We look at 16 crystals that contain oxygen. Their band gaps were calculated with PBE0@PBE. The code was GPAW 26.7.0. These calculations start from structures relaxed with PBEsol. Unlike the other columns, the mean atomic mass is not computed. The formula gives it.

```
crystal      structure  band gap (eV)  mean atomic mass (u)
AlGaO3              Cm           5.81                    29
BaZrGa2O6       P4/mmm           4.14                    46
Bi2SO2          I4/mmm           2.10                    96
Li4H4SeSO10         P1           7.29                    15
BaGa2O4             Cc           5.50                    49
Sr2TaAlO6       P4/mmm           3.63                    48
ZrSiO4           I-4m2           6.01                    31
CsO           P6_3/mmc           4.36                    74
Na3NbO8          I-42m           5.84                    24
HfSO             P2_13           4.78                    76
TaNbB2O8         I-4m2           5.80                    35
Na2TaNbO6       P4/mmm           4.26                    42
TaSbO5            I4mm           4.55                    55
SiO2            P6_422           8.22                    20
ZrHf3O8           Cmmm           6.18                    63
Y2Ge2O7           C2/m           6.68                    40
```

As a rule, a higher mean atomic mass comes with a smaller band gap. The rule is not strict. The tendency does not hold for HfSO and Sr2TaAlO6. The mean atomic mass is 76 u for HfSO and 48 u for Sr2TaAlO6. The band gap is 4.78 eV for HfSO and 3.63 eV for Sr2TaAlO6, so larger for HfSO. The largest band gap in the table belongs to SiO2. The smallest belongs to Bi2SO2.